# A table of ionisation energy, minimum direct gap and electron affinity for films that contain arsenic

Below are the ionisation energy, minimum direct gap and electron affinity of 10 films that contain arsenic. All values were calculated with PBE+D3 in SIESTA. All structures used here had first been relaxed with PBE.

| crystal | crystal structure | film | ionisation energy (eV) | minimum direct gap (eV) | electron affinity (eV) |
|---|---|---|---|---|---|
| Na2LiGaAs2(110) | Cmce | 4.6 Å | 3.58 | 1.109 | 2.71 |
| Ga5As3P2(11-20) | R3m | 4.0 Å | 5.25 | 1.985 | 3.46 |
| Al2AsP(11-20) | P3m1 | 7.9 Å | 5.56 | 1.855 | 3.71 |
| AlGa3Sb2As2(11-20) | P3m1 | 10.5 Å | 4.72 | 0.993 | 3.77 |
| Al4BiSbAs2(11-20) | R3m | 8.5 Å | 4.65 | 1.111 | 3.85 |
| Mg2As2O7(110) | C2/m | 5.2 Å | 7.29 | 3.143 | 4.15 |
| AlIn4As4P(11-20) | R3m | 6.4 Å | 5.03 | 0.775 | 4.41 |
| Al2In3SbAs4(11-20) | R3m | 6.5 Å | 4.90 | 0.431 | 4.46 |
| Al3As2P(11-20) | P3m1 | 6.0 Å | 5.24 | 0.410 | 4.93 |
| Al5As4P(11-20) | R3m | 6.0 Å | 5.27 | 0.342 | 4.95 |

Crystals with a larger minimum direct gap mostly have a smaller electron affinity. Compared with Na2LiGaAs2(110), Mg2As2O7(110) has a larger minimum direct gap (3.143 eV against 1.109 eV) but a larger electron affinity (4.15 eV against 2.71 eV), which runs against the trend. The 3 crystals that contain gallium have a mean electron affinity of 3.31 eV, while the others have one of 4.35 eV. Al5As4P(11-20) has the largest electron affinity in the table, 4.95 eV, and Na2LiGaAs2(110) has the smallest, 2.71 eV. Although Na2LiGaAs2(110) and Al4BiSbAs2(11-20) are close in minimum direct gap (1.109 eV against 1.111 eV), their electron affinities are clearly apart: 2.71 eV for Na2LiGaAs2(110) and 3.85 eV for Al4BiSbAs2(11-20).